**Calculated band gaps of crystals of four elements**

I calculated the band gaps of 19 crystals of four elements with mBJ, using VASP 6.6.1, and put the results in the table below. I took the crystal structures from an earlier relaxation with PBE and did not relax them again. The mean atomic mass column comes straight from the chemical formula, not from the calculations.

| crystal | band gap (eV) | mean atomic mass (u) |
|---|---|---|
| Cd7Te2Se2S3 (Imm2) | 1.571 | 92.6 |
| Ba2HfTiO6 (Fm-3m) | 3.365 | 59.7 |
| Sc3AlGa4S12 (R3) | 2.164 | 41.3 |
| AlGa2AsP2 (P3m1) | 2.247 | 50.5 |
| SiGePb2O8 (C2/m) | 0.530 | 53.6 |
| CdHgTeSe (R3m) | 0.544 | 129.9 |
| Sr2MgWO6 (I4/m) | 4.061 | 47.9 |
| Cu2HgSiSe4 (I-4) | 0.689 | 84.0 |
| InAgSeS (I2_12_12_1) | 1.155 | 83.4 |
| Mg6Te2SeS3 (P31m) | 3.159 | 48.0 |
| Li2NbSbO6 (R3) | 4.084 | 32.5 |
| CuAgHgI4 (P222) | 0.897 | 125.7 |
| SrTi2PbO6 (I-42m) | 2.604 | 48.7 |
| Ti2Pt2SiGe (P-4m2) | 1.059 | 97.8 |
| TaAg2SbO6 (R-3) | 1.889 | 61.4 |
| HfTi2Pb3O9 (P-3m1) | 2.860 | 69.3 |
| Cd5HgTe3S3 (Pm) | 1.131 | 103.5 |
| Cs2GaTlF6 (Fm-3m) | 6.218 | 65.4 |
| KLaZr2O6 (Amm2) | 3.735 | 45.6 |

I get the largest band gap for Cs2GaTlF6, 6.218 eV, and the smallest band gap for SiGePb2O8, 0.530 eV. I see a tendency for a higher mean atomic mass to come with a smaller band gap, with a few entries that don't follow it. One case that doesn't fit is Cs2GaTlF6 compared with Sc3AlGa4S12. The mean atomic mass of Cs2GaTlF6 is 65.4 u and that of Sc3AlGa4S12 is 41.3 u, but the band gap of Cs2GaTlF6 (6.218 eV) is larger than the 2.164 eV of Sc3AlGa4S12. The mean band gap is 0.815 eV among the 4 crystals that contain mercury, against 2.713 eV among those that don't.